Computed band gap and effective electron mass in crystals that contain platinum

The table below lists the band gap and effective electron mass of 9 crystals that contain platinum. I calculated all values with rSCAN in VASP.

```
crystal,band gap (eV),electron mass (mₑ)
Ti4PdPt3Si2Sn2 (Cmm2),0.902,1.63
CdPt3O6 (Cmmm),0.377,2.60
Ti4PdPt3Sn4 (P-43m),0.834,1.26
Ti4PdPt3Si3Sn (R3m),0.992,0.78
HgPt3O6 (Cmmm),0.297,5.45
HfPtSi (half-Heusler),1.450,1.05
HfPtGe (half-Heusler),1.289,0.99
ZnPt3O6 (Cmmm),0.488,1.65
PtS (P4_2/mmc),0.712,1.07
```

Of all entries, HgPt3O6 has the largest effective electron mass, at 5.45 mₑ, and Ti4PdPt3Si3Sn the smallest, at 0.78 mₑ. Crystals with a larger band gap mostly have a smaller effective electron mass. Among the exceptions I count Ti4PdPt3Si2Sn2 and PtS. Here the crystal with the larger band gap, Ti4PdPt3Si2Sn2 (0.902 eV against 0.712 eV), has the larger effective electron mass (1.63 mₑ against 1.07 mₑ). Another pair that breaks the pattern is HfPtSi and Ti4PdPt3Si3Sn. Of the two, HfPtSi has the larger band gap (1.450 eV against 0.992 eV), but its effective electron mass of 1.05 mₑ is larger than the 0.78 mₑ found for Ti4PdPt3Si3Sn.